### Distance to the site's neighbours, change in volume per atom and density of states near the Fermi level of point defects in crystals that contain tantalum: calculated values

The distance to the site's neighbours, change in volume per atom and density of states near the Fermi level of 10 point defects in crystals that contain tantalum were obtained from PBEsol calculations performed with Quantum ESPRESSO and are collected in the table.

```
crystal   crystal structure                      defect  mean distance to neighbours (Å)  change in volume (%)  DOS within 0.4 eV of the Fermi level (states/eV per atom)
TaNb3N4               P-6m2   O-doped, cell of 32 atoms                            2.230                   0.3                                                       0.17
Ta4CN                 P-3m1   S-doped, cell of 24 atoms                            2.304                   2.7                                                       0.41
TaNbCN                  R3m                       25% O                            2.325                   0.9                                                       0.32
TaNbN2                P-6m2   P-doped, cell of 36 atoms                            2.332                   2.9                                                       0.22
TaWMo2P4               Pmm2                     12.5% B                            2.405                  −2.6                                                       0.36
Ta2AsP                 Imm2                      25% Nb                            2.562                   0.2                                                       0.21
TaInS2                P-6m2  Br-doped, cell of 36 atoms                            2.607                   1.5                                                       0.33
TaNi5                 F-43m  Cu-doped, cell of 24 atoms                            2.736                   0.4                                                       0.80
TaW                    Cmmm  Zr-doped, cell of 32 atoms                            2.805                   0.5                                                       0.77
TaWMo                  I4mm                      20% Nb                            2.949                   0.6                                                       0.48
```

The density of states near the Fermi level ranges from 0.17 states/eV per atom for O-doped TaNb3N4 to 0.80 states/eV per atom for Cu-doped TaNi5. Crystals with a larger distance to the site's neighbours tend to have a higher density of states near the Fermi level as well. Not every pair fits. For Ta2AsP with 25% Nb the distance to the site's neighbours is 2.562 Å and the density of states near the Fermi level is 0.21 states/eV per atom. For S-doped Ta4CN they are 2.304 Å and 0.41 states/eV per atom. The density of states near the Fermi level of Ta2AsP with 25% Nb is lower, although its distance to the site's neighbours is larger.